Results for crystals with the antifluorite structure: bulk moduli

Calculations with HSE06 in the unnamed plane-wave code gave the bulk moduli of the 6 crystals with the antifluorite structure shown below. Mean atomic mass is determined by the formula and was not calculated.

```
crystal	mean atomic mass (u)	bulk modulus (GPa)
K2Te	69	13.9
Rb2S	68	16.9
Na2Te	58	20.3
Li2Te	47	27.3
K2S	37	19.6
K2O	31	31.1
```

A higher bulk modulus generally goes with a lower mean atomic mass. The trend does not hold for Na2Te against K2S. Although Na2Te has a higher bulk modulus, 20.3 GPa compared with 19.6 GPa, its mean atomic mass of 58 u is higher than the 37 u of K2S. K2O shows the highest bulk modulus of the set, 31.1 GPa, and K2Te the lowest, 13.9 GPa.